### Calculated band gap, mean nearest-neighbour distance, density and formation energy across crystals of space group R3m that contain tellurium

Covered here: 8 crystals of space group R3m that contain tellurium, each with its band gap, mean nearest-neighbour distance, density and formation energy as calculated by PBEsol in Quantum ESPRESSO. As a rule, band gaps from PBEsol fall below measured values. Calculations like these say nothing about whether all the crystals can be made. Some of them exist only on paper.

```json
[
  {"crystal": "LiScTe2", "band gap (eV)": 1.3, "mean nearest-neighbour distance (Å)": 2.70, "density (g/cm³)": 3.937, "formation energy (eV/atom)": -0.8892},
  {"crystal": "MgCd4Te5", "band gap (eV)": 0.8, "mean nearest-neighbour distance (Å)": 2.81, "density (g/cm³)": 5.406, "formation energy (eV/atom)": -0.4583},
  {"crystal": "Zn3Cd2Te4Se", "band gap (eV)": 0.5, "mean nearest-neighbour distance (Å)": 2.63, "density (g/cm³)": 5.743, "formation energy (eV/atom)": -0.4069},
  {"crystal": "Cd5Te4S", "band gap (eV)": 0.2, "mean nearest-neighbour distance (Å)": 2.73, "density (g/cm³)": 5.672, "formation energy (eV/atom)": -0.3904},
  {"crystal": "Zn3HgTe3Se", "band gap (eV)": 0.0, "mean nearest-neighbour distance (Å)": 2.61, "density (g/cm³)": 6.329, "formation energy (eV/atom)": -0.3302},
  {"crystal": "MgHg4Te2Se3", "band gap (eV)": 0.0, "mean nearest-neighbour distance (Å)": 2.68, "density (g/cm³)": 7.132, "formation energy (eV/atom)": -0.3285},
  {"crystal": "BeCd4Te5", "band gap (eV)": 0.9, "mean nearest-neighbour distance (Å)": 2.70, "density (g/cm³)": 5.712, "formation energy (eV/atom)": -0.3084},
  {"crystal": "Cd3Hg2Te5", "band gap (eV)": 0.0, "mean nearest-neighbour distance (Å)": 2.82, "density (g/cm³)": 6.619, "formation energy (eV/atom)": -0.2687}
]
```

- MgHg4Te2Se3 has the highest density in the table, at 7.132 g/cm³, and LiScTe2 the lowest, at 3.937 g/cm³.
- Density and band gap tend to move in opposite directions here: where the density is higher, the band gap is usually smaller.
- For Zn3Cd2Te4Se (density 5.743 g/cm³, band gap 0.5 eV) and Cd5Te4S (density 5.672 g/cm³, band gap 0.2 eV), the tendency fails: the higher density belongs to Zn3Cd2Te4Se, yet its band gap is larger.
- Splitting the table, the 3 crystals that contain mercury average 6.693 g/cm³ in density, while the others average 5.294 g/cm³.
- Similar density need not mean similar band gap: Cd5Te4S (5.672 g/cm³, 0.2 eV) and BeCd4Te5 (5.712 g/cm³, 0.9 eV) show this.